The table lists 10 crystals that contain platinum with their mean nearest-neighbour distance, formation energy and density, calculated with PET-OMat-S in UPET. The mean atomic mass was obtained from the chemical formula rather than from the calculations.

\begin{tabular}{lrrrrr}
\hline
crystal & structure & mean atomic mass (u) & mean nearest-neighbour distance (Å) & formation energy (eV/atom) & density (g/cm³) \\
\hline
Au2Pt & Cmcm & 196 & 2.851 & 0.0236 & 19.100 \\
Mn2PtRuP2 & Pmn2\_1 & 78 & 2.330 & -0.4593 & 9.534 \\
FePt3 & Cu3Au type & 160 & 2.762 & -0.2135 & 17.855 \\
PtW2Si5 & P4/mmm & 88 & 2.675 & 0.2291 & 10.200 \\
PdPt5Si3 & C2 & 130 & 2.478 & -0.7056 & 13.686 \\
PdPt5Si5Ge & Pm & 108 & 2.455 & -0.5397 & 11.821 \\
MnAl2Pt4Ir & R-3m & 135 & 2.578 & -0.5197 & 14.920 \\
LaGdPt2Bi2 & P-4m2 & 184 & 2.965 & -0.9949 & 11.266 \\
CuPt & CsCl type & 129 & 2.613 & -0.1007 & 15.639 \\
NiPt3As8 & R-3 & 104 & 2.453 & -0.4342 & 9.559 \\
\hline
\end{tabular}

Of all entries, LaGdPt2Bi2 has the largest mean nearest-neighbour distance (2.965 Å) and Mn2PtRuP2 has the smallest (2.330 Å). A larger mean nearest-neighbour distance tends to go with a higher mean atomic mass in this table. For PtW2Si5 and PdPt5Si3, the mean nearest-neighbour distance is 2.675 Å and 2.478 Å, and the mean atomic mass is 88 u and 130 u. Here the crystal with the larger mean nearest-neighbour distance has the lower mean atomic mass, against the tendency.